We calculate the density and density of states near the Fermi level of 11 crystals that contain titanium with LDA, using CP2K, and collect the values in the table below.

```
crystal            density (g/cm³)  DOS within 0.2 eV of the Fermi level (states/eV per atom)
TiGaSb (Fdd2)                7.504                                                       0.38
TiAlCo2 (P4/mmm)             6.896                                                       0.65
Ti4AlPbC2 (P-6m2)            6.704                                                       0.33
Ti3InC (Pm-3m)               6.228                                                       0.67
ZrTiC2 (P4/mmm)              6.081                                                       0.15
Ti2CN (R-3m)                 5.402                                                       0.31
TiAl4Co2 (Cm)                5.085                                                       0.62
Ti3Se4S2 (P3m1)              5.037                                                       0.29
Ti4AlGaC2 (P-6m2)            4.944                                                       0.32
TiAl2Cu (Pmn2_1)             4.896                                                       0.51
NaTiSeS (Pmm2)               3.045                                                       0.66
```

Comparing the density with the density of states near the Fermi level, we see no consistent pattern in this table. The 5 crystals that contain carbon have a mean density of states near the Fermi level of 0.36 states/eV per atom, the others a mean of 0.52 states/eV per atom. The density of states near the Fermi level is highest for Ti3InC, at 0.67 states/eV per atom, and lowest for ZrTiC2, at 0.15 states/eV per atom.